The table lists the change in volume per atom, distance to the site's neighbours and density of states near the Fermi level of 13 point defects in crystals that contain sodium, calculated with r2SCAN in the unnamed plane-wave code.

```
crystal     crystal structure                      defect  change in volume (%)  mean distance to neighbours (Å)  DOS within 0.4 eV of the Fermi level (states/eV per atom)
NaNiO2                   C2/m                       25% N                  -1.8                            1.907                                                      0.092
Na6ZnSn2                 C2/m                    12.5% Sb                  -0.5                            2.587                                                      0.137
NaScBi2Sb2               Amm2                      10% Pb                   1.2                            3.412                                                      0.314
NaAu2             cubic Laves  Cd-doped, cell of 24 atoms                  -0.5                            3.279                                                      0.243
NaPt3B                 P6/mmm                      25% Se                   6.5                            2.357                                                      0.316
NaCu2             cubic Laves  Zr-doped, cell of 24 atoms                  -0.3                            2.960                                                      0.362
Th3Na              Cu3Au type  Zr-doped, cell of 32 atoms                  -0.4                            3.483                                                      1.373
NaFeO2                   R-3m   P-doped, cell of 28 atoms                   4.1                            2.225                                                      0.182
NaSc2AgTe4             P4/mmm  Br-doped, cell of 32 atoms                  -0.1                            3.091                                                      0.254
NaLiSn4As4               P2/m  Ga-doped, cell of 30 atoms                  -0.2                            2.418                                                      0.226
NaBi                   P4/mmm  Ti-doped, cell of 32 atoms                   0.6                            3.305                                                      0.336
NaAg2                  P6/mmm  Cu-doped, cell of 27 atoms                  -1.3                            2.948                                                      0.261
Ba2NaTa3O9              P-3m1   S-doped, cell of 30 atoms                   3.0                            2.394                                                      0.211
```

No clear relation between density of states near the Fermi level and change in volume per atom appears in this table. NaScBi2Sb2 with 10% Pb and NaPt3B with 25% Se have almost the same density of states near the Fermi level (0.314 states/eV per atom and 0.316 states/eV per atom) but clearly different change in volume per atom (1.2 % and 6.5 %). Extremes of change in volume per atom: maximum 6.5 % (NaPt3B with 25% Se), minimum -1.8 % (NaNiO2 with 25% N).